## Crystals that contain lead and their volume per atom and density

The table below holds 9 crystals that contain lead. Its columns give the volume per atom and density. The values come from calculations with SevenNet-0 in SevenNet. Unlike the other columns, the mean atomic mass is not computed. It is taken from the formula.

<table>
<tr><th>crystal</th><th>mean atomic mass (u)</th><th>volume per atom (Å³)</th><th>density (g/cm³)</th></tr>
<tr><td>Sc2NbPb4BiO12 (Pmm2)</td><td>70.6</td><td>14.86</td><td>7.9</td></tr>
<tr><td>Ti2SnPbO6 (P4/mmm)</td><td>51.8</td><td>12.41</td><td>6.9</td></tr>
<tr><td>Ge2Sn2Pb3C3 (R3m)</td><td>104.0</td><td>22.30</td><td>7.7</td></tr>
<tr><td>BaPbBr2F2 (R-3m)</td><td>90.4</td><td>29.37</td><td>5.1</td></tr>
<tr><td>Zr2TiPb3O9 (Amm2)</td><td>66.4</td><td>14.45</td><td>7.6</td></tr>
<tr><td>HfZn2PbO6 (R3)</td><td>61.2</td><td>12.32</td><td>8.3</td></tr>
<tr><td>Ru3PbO8 (Cmmm)</td><td>53.2</td><td>11.81</td><td>7.5</td></tr>
<tr><td>CsPbI3 (Pnma)</td><td>144.2</td><td>49.44</td><td>4.8</td></tr>
<tr><td>ZrHf2SnPb4O12 (Amm2)</td><td>79.4</td><td>14.59</td><td>9.0</td></tr>
</table>

Crystals with a higher mean atomic mass mostly have a larger volume per atom as well. This is a tendency, not a strict rule. One exception is Ge2Sn2Pb3C3 against BaPbBr2F2. Ge2Sn2Pb3C3 has the higher mean atomic mass (104.0 u against 90.4 u). Yet its volume per atom is smaller: 22.30 Å³ against 29.37 Å³.

Calculations of this kind do not show whether all of these crystals can be made. Some of them exist only on paper.